The table below lists formation energy and mean nearest-neighbour distance for 12 crystals that contain magnesium, all calculated with PET-OMat-S in UPET 0.3.1.

| crystal | structure | formation energy (eV/atom) | mean nearest-neighbour distance (Å) |
|---|---|---|---|
| MgHf2IN3 | P4/mmm | -1.32 | 2.293 |
| Mg3ZnSe4 | Pm-3m | -1.02 | 2.740 |
| Mg2Cd3SeS4 | Imm2 | -0.84 | 2.681 |
| MgMnSe2 | Cm | -0.83 | 2.560 |
| BaMg2Sb2 | Cmc2_1 | -0.68 | 3.006 |
| Mg2Zn2CdTe5 | Pm | -0.62 | 2.739 |
| Ba3Mg2Hf3As10 | Amm2 | -0.58 | 2.703 |
| Mg2Cu2SnSb | P-4m2 | -0.22 | 2.694 |
| MgCu2 | cubic Laves | -0.14 | 2.623 |
| Li7Mg | P-6m2 | -0.02 | 3.044 |
| Mg3Cu3Sb4 | P-43m | 0.00 | 2.692 |
| MgFeCuMo | P4mm | 0.28 | 2.612 |

No clear relation between mean nearest-neighbour distance and formation energy appears in this table. Similar mean nearest-neighbour distance does not imply similar formation energy: Mg2Cd3SeS4 (2.681 Å, -0.84 eV/atom) and Mg3Cu3Sb4 (2.692 Å, 0.00 eV/atom) show this.